The table lists the calculated maximum atomic spin moment and volume per atom of 18 crystals that contain rubidium, obtained with PBE+U in VASP. Mean atomic masses are taken from the formulas, not from the calculations.

| crystal | structure | max. spin moment of an atom (μB) | volume per atom (Å³) | mean atomic mass (u) |
|---|---|---|---|---|
| RbFe4Ag3F12 | Pm | 3.77 | 14.1 | 43 |
| Rb2Fe3Ge5O14 | P-1 | 3.74 | 14.3 | 39 |
| Rb2V2In2O7 | P-31m | 1.89 | 14.8 | 47 |
| Rb2MnCuF6 | Fm-3m | 4.53 | 15.0 | 40 |
| RbCoNiF6 | Imma | 3.26 | 15.2 | 35 |
| RbFeSi3O8 | C2 | 4.27 | 15.8 | 27 |
| CsRb2Fe3F9 | P6_3/mmc | 3.77 | 16.3 | 43 |
| RbFeAg2O3 | Pnma | 4.13 | 16.3 | 58 |
| RbNiSiO4 | Pna2_1 | 2.14 | 16.3 | 34 |
| Rb2Fe3O4 | C2/c | 3.69 | 16.5 | 45 |
| Rb2CoC2O6 | Fdd2 | 2.70 | 16.7 | 32 |
| Cs2RbMn3F9 | P6_3/mmc | 4.66 | 17.4 | 46 |
| RbMnO2 | P1 | 3.83 | 18.1 | 43 |
| Cs2RbCo2F9 | P6_3/mmc | 3.23 | 18.5 | 46 |
| CsRb2Mn2F9 | P6_3/mmc | 3.96 | 18.5 | 42 |
| CsRb2V2F9 | P6_3/mmc | 1.89 | 18.6 | 41 |
| RbMnMo2O8 | C2/m | 3.82 | 18.8 | 38 |
| RbMnTlO4 | P1 | 1.07 | 21.4 | 58 |

For these crystals, volume per atom and mean atomic mass are not clearly related. For RbFeAg2O3 and Rb2Fe3O4, the volume per atom is almost the same (16.3 Å³, 16.5 Å³), while the mean atomic mass differs clearly (58 u, 45 u). These results say nothing about whether each crystal can be made, and some of them have only been proposed on paper.